This covers 8 crystals of space group R3m that contain phosphorus. For each one the table gives elastic constant C11, shear modulus, density and elastic constant C13, calculated with PET-OMat-S in UPET.

| crystal | C11 (GPa) | shear modulus (GPa) | density (g/cm³) | C13 (GPa) |
|---|---|---|---|---|
| In4Sb2AsP | 72.2 | 20.1 | 5.2 | 23.42 |
| GaInBiP | 83.1 | 24.0 | 5.9 | 19.82 |
| In4As2PN | 92.3 | 26.1 | 5.4 | 35.58 |
| Al2BiP | 89.7 | 27.0 | 4.6 | 29.11 |
| Al5Sb4P | 95.6 | 29.4 | 3.8 | 27.27 |
| Al2SbP | 104.7 | 31.4 | 3.4 | 33.26 |
| Ga2In3P5 | 115.1 | 35.7 | 4.4 | 32.74 |
| Al2AsP | 138.4 | 42.8 | 3.0 | 37.00 |

Crystals with a higher density mostly have a lower shear modulus. It's a tendency, not a rule. It doesn't hold for every pair. GaInBiP has a density of 5.9 g/cm³ and In4Sb2AsP one of 5.2 g/cm³. Still, the shear modulus of GaInBiP (24.0 GPa) is higher than that of In4Sb2AsP (20.1 GPa).